Calculated minimum direct gaps for crystals that contain sodium

In this exercise we look at 9 crystals that contain sodium. Their minimum direct gaps were calculated with MS2, using GPAW, and are listed in the table. The crystal structures were relaxed beforehand with PBE, a different method from the one used for these values. Unlike the other columns, the mean atomic mass is not calculated but taken from the formula.

```
crystal              minimum direct gap (eV)  mean atomic mass (u)
Na3ICl2 (P-3m1)                          3.6                 44.46
NaAu3O2 (P-3m1)                          1.6                107.65
Na4VSbAs4 (I222)                         1.4                 56.44
Na4NbSbAs4 (I222)                        1.4                 60.63
Na4TaSbAs4 (I222)                        1.4                 69.44
Cs2Na2PBr (P4mm)                         0.8                 70.45
BaNaIn3P4 (P-43m)                        0.3                 69.85
Na2LiSbI6 (P4/m)                         0.2                 93.61
NaLiSc2Se4 (P4/mmm)                      0.2                 54.47
```

For these crystals, the mean atomic mass does not follow the minimum direct gap in any clear way.